## Crystals that contain nitrogen: calculated bulk modulus, shear modulus and Poisson's ratio

I ran PET-MAD-S 1.6+D3(BJ) calculations in UPET 0.3.1 for 14 crystals that contain nitrogen, and the table below gives the bulk modulus, shear modulus and Poisson's ratio that came out of them.

\begin{tabular}{lrrrr}
\hline
crystal & structure & bulk modulus (GPa) & shear modulus (GPa) & Poisson's ratio \\
\hline
SiGe5N8 & F-43m & 263 & 189.4 & 0.209 \\
Al2GaBN4 & I-42m & 228 & 151.6 & 0.228 \\
MgGeN2 & R-3m & 216 & 163.8 & 0.197 \\
Sc4AlIn3N8 & Cm & 209 & 138.5 & 0.228 \\
ScInN2 & I4\_1/amd & 200 & 123.7 & 0.244 \\
ZrZn4SiGeSnN8 & P1 & 168 & 79.2 & 0.297 \\
YScN2 & P4/nmm & 161 & 138.4 & 0.166 \\
Mg2GeSnN4 & Pc & 142 & 77.1 & 0.270 \\
YGaIn2N4 & Cm & 137 & 47.9 & 0.344 \\
AlGa3P2N2 & Cm & 121 & 71.5 & 0.253 \\
Zr3Si3N8 & P-6 & 112 & 37.9 & 0.348 \\
Ga3In3Sb2N4 & Cm & 90 & 28.5 & 0.357 \\
Zr2TiSnN4Cl4 & Fmm2 & 47 & 27.2 & 0.256 \\
LiC2N3 & Cmcm & 34 & 19.9 & 0.256 \\
\hline
\end{tabular}

No crystal in the table has a Poisson's ratio above that of Ga3In3Sb2N4, which is 0.357, or below that of YScN2, which is 0.166. The shear modulus tends to move opposite to the Poisson's ratio, in the sense that crystals whose Poisson's ratio is higher mostly have a lower shear modulus. An example that does not follow the pattern is YGaIn2N4, whose Poisson's ratio of 0.344 exceeds the 0.256 of LiC2N3, while the shear modulus of YGaIn2N4 (47.9 GPa) is higher than that of LiC2N3 (19.9 GPa). I also found ZrZn4SiGeSnN8 and Zr2TiSnN4Cl4 running the other way. The Poisson's ratio of ZrZn4SiGeSnN8 is higher than that of Zr2TiSnN4Cl4, 0.297 versus 0.256, and yet the shear modulus of ZrZn4SiGeSnN8 is higher, at 79.2 GPa versus 27.2 GPa.